**The density and effective electron mass of crystals of three elements**

This table gives calculated values of the density and effective electron mass for 10 crystals of three elements. The calculations were carried out with vdW-DF2 in SIESTA.

| crystal | density (g/cm³) | electron mass (mₑ) |
|---|---|---|
| WMoO6 (Amm2) | 5.2 | 0.469 |
| ZnSnO2 (P4mm) | 4.9 | 0.404 |
| CdSnF6 (R-3) | 4.7 | 0.517 |
| CaZrO3 (Cm) | 4.2 | 1.234 |
| SnSiO4 (C222_1) | 3.6 | 0.527 |
| Ca3ZnO4 (P-43m) | 3.0 | 0.362 |
| Ca2NCl (R-3m) | 2.7 | 0.719 |
| Li4BrCl3 (Cmmm) | 2.4 | 0.444 |
| H9C14I (Pnma) | 1.8 | 2.874 |
| Li4PH (I4_1/a) | 1.1 | 0.396 |

No clear connection between the effective electron mass and the density can be seen among these crystals. The values of effective electron mass span the interval between Ca3ZnO4, at 0.362 mₑ, and H9C14I, at 2.874 mₑ.